## Calculated maximum zone-centre phonon frequency without LO shift, formation energy, band gap and volume per atom of crystals of space group P-1

The table below summarises the maximum zone-centre phonon frequency without LO shift, formation energy, band gap and volume per atom of 10 crystals of space group P-1. All values were obtained from PBEsol calculations performed in the unnamed code.

| crystal | max. phonon at Γ, no LO shift (cm⁻¹) | formation energy (eV/atom) | band gap (eV) | volume per atom (Å³) |
|---|---|---|---|---|
| LuV4AgO12 | 978.0 | −2.3828 | 1.5 | 14.633 |
| NbAlO4 | 960.3 | −2.7808 | 2.7 | 12.066 |
| TaVO5 | 938.2 | −2.5693 | 1.7 | 11.023 |
| NbAsO4 | 904.5 | −2.0808 | 2.3 | 13.430 |
| NbBiO4 | 862.5 | −2.1768 | 2.5 | 13.482 |
| RbKAs2F12 | 706.0 | −2.4660 | 5.3 | 15.186 |
| KTlAs2F12 | 701.7 | −2.3053 | 4.7 | 15.161 |
| TaVS5 | 443.5 | −0.7550 | 0.0 | 18.283 |
| TaVSe5 | 292.5 | −0.5149 | 0.0 | 21.092 |
| GaIn3Te4 | 129.2 | −0.2652 | 0.0 | 28.055 |

Values of the formation energy range from −2.7808 eV/atom for NbAlO4 to −0.2652 eV/atom for GaIn3Te4. A higher formation energy is, for the most part, accompanied by a lower maximum zone-centre phonon frequency without LO shift. Comparing LuV4AgO12 with TaVO5 illustrates a departure from the trend. With a formation energy of −2.3828 eV/atom against −2.5693 eV/atom, LuV4AgO12 might be expected to follow the pattern, yet its maximum zone-centre phonon frequency without LO shift of 978.0 cm⁻¹ is higher than the 938.2 cm⁻¹ found for TaVO5. The mean formation energy is −2.3981 eV/atom for the 5 crystals that contain oxygen and −1.2613 eV/atom for all others.